## Density of states near the Fermi level, formation energy and Fermi velocity of crystals that contain iridium

We look at the density of states near the Fermi level, formation energy and Fermi velocity of 9 crystals that contain iridium. The numbers are calculated, not measured. The method is r2SCAN, and the program is GPAW. Note the difference in origin: the mean atomic mass is set by the formula, while the other values are calculated.

```
crystal,DOS within 0.2 eV of the Fermi level (states/eV per atom),formation energy (eV/atom),mean Fermi velocity (×10⁵ m/s),mean atomic mass (u)
TaPtIrW (Pmm2),0.65,-0.413,4.30,188.0
Ta2NbIr (Heusler),0.38,-0.436,3.45,161.8
AgIr (Cmmm),1.05,0.411,3.85,150.0
IrRu (P4/mmm),0.89,-0.020,7.13,146.6
IrRu (R-3m),0.88,-0.009,7.15,146.6
IrMo (CsCl type),1.83,0.350,4.22,144.1
InIrP (half-Heusler),0.50,-0.053,5.92,112.7
NbCo2Ir (P4/mmm),0.64,-0.236,3.58,100.7
IrRuSi2 (P4/mmm),0.59,-0.410,3.82,87.4
```

AgIr has the highest formation energy here, 0.411 eV/atom. Ta2NbIr has the lowest, -0.436 eV/atom. A higher density of states near the Fermi level usually means a higher formation energy in this table. The link is a tendency, not an exact one. TaPtIrW and InIrP do not fit the tendency. TaPtIrW has a higher density of states near the Fermi level (0.65 states/eV per atom, against 0.50 states/eV per atom for InIrP). Its formation energy is lower all the same (-0.413 eV/atom, against -0.053 eV/atom).